We ran PBEsol calculations in VASP 6.6.1 for 15 crystals that contain iron. The table shows the resulting density and maximum atomic spin moment. The mean atomic mass was not computed. It is taken from each formula.

```
crystal      structure  mean atomic mass (u)  density (g/cm³)  max. spin moment of an atom (μB)
AlFeCo3Pd3       P-4m2                 72.36            9.586                             2.956
Fe4Ni5Pt          P2/m                 71.19           10.453                             2.720
Fe3Co3Ni5Pt         Pm                 69.41           10.456                             2.755
Fe3GeC2       P6_3/mmc                 44.03            7.614                             1.319
Fe2Ni             Cmme                 56.79            8.745                             2.364
FeRuBi2O6           R3                 67.09            9.200                             3.598
MnFeCo5Ni       P4/mmm                 58.02            9.284                             2.585
InFeH2O4          Amm2                 29.58            5.021                             3.747
Zn2Fe3Co3C2       P4mm                 49.91            8.133                             1.417
Fe2CuPtB4           Pm                 51.69            9.963                             0.612
FeNi9Pt2        P4/mmm                 81.19           11.917                             2.823
FeNiSb           P-62m                 78.77            9.001                             2.154
FeCoCu            P3m1                 59.44            9.127                             2.023
Li3Fe3PtO8        R-3m                 34.10            5.776                             3.790
FeCoPtMo        P4/nmm                101.45           13.017                             2.623
```

Where the mean atomic mass is higher, the density is usually higher too. Not all crystals follow this. FeNiSb has a higher mean atomic mass than Fe2CuPtB4, 78.77 u against 51.69 u. Its density, 9.001 g/cm³, is still lower than the 9.963 g/cm³ of Fe2CuPtB4. Why is FeNiSb less dense than Fe2CuPtB4 when its atoms are heavier? Its atoms take up more room: 14.5 Å³ per atom against 8.6 Å³. Density is mean atomic mass over volume per atom. Across the table, the density ranges from 5.021 g/cm³ for InFeH2O4 to 13.017 g/cm³ for FeCoPtMo.